**Crystals of space group P3m1, band gap and lattice parameter a**

For 8 crystals of space group P3m1 I calculated the band gap and lattice parameter a with PBE+D4, running the calculations in CP2K. The table lists the results.

```
crystal,band gap (eV),a (Å)
AlIn2Sb2P,0.0,4.3882
AlBBiAs,0.3,3.9161
GaInAs2,0.0,4.1634
AlGa2As3,0.7,4.0205
Cd2PCl,0.0,4.3438
Al2GaAs3,1.1,4.0138
Ga4As3P,0.6,3.9614
Ga3SbAs2,0.0,4.1280
```

Most crystals with a larger band gap come out with a smaller lattice parameter a. Against this tendency, the lattice parameter a of AlGa2As3 (4.0205 Å) is larger than that of AlBBiAs (3.9161 Å), although AlGa2As3 has a larger band gap (0.7 eV against 0.3 eV).